### Ionisation energy, band gap and electron affinity of sheets that contain nitrogen

With HSEsol in VASP 6.6.1, the ionisation energy, band gap and electron affinity were calculated for 7 sheets that contain nitrogen. The results are listed in the table. Before these calculations, the structures had been relaxed with PBE.

| crystal | ionisation energy (eV) | band gap (eV) | electron affinity (eV) |
|---|---|---|---|
| AlN | 6.200 | 4.0 | 2.159 |
| GeSnBrN | 5.748 | 1.3 | 4.421 |
| AlBN2 | 6.295 | 4.6 | 1.690 |
| Al3BN4 | 6.214 | 4.1 | 2.122 |
| AlB3N4 | 6.459 | 5.2 | 1.268 |
| Ge2BrN | 5.686 | 1.5 | 4.186 |
| Sn2BrN | 5.802 | 1.1 | 4.745 |

Of all entries, the band gap of AlB3N4 is largest (5.2 eV). That of Sn2BrN is smallest (1.1 eV). Sorted by electron affinity, the crystals fall in exactly the opposite order to that by band gap. If only the 3 crystals that contain bromine are taken, the mean band gap is 1.3 eV. For the others, the mean is 4.5 eV.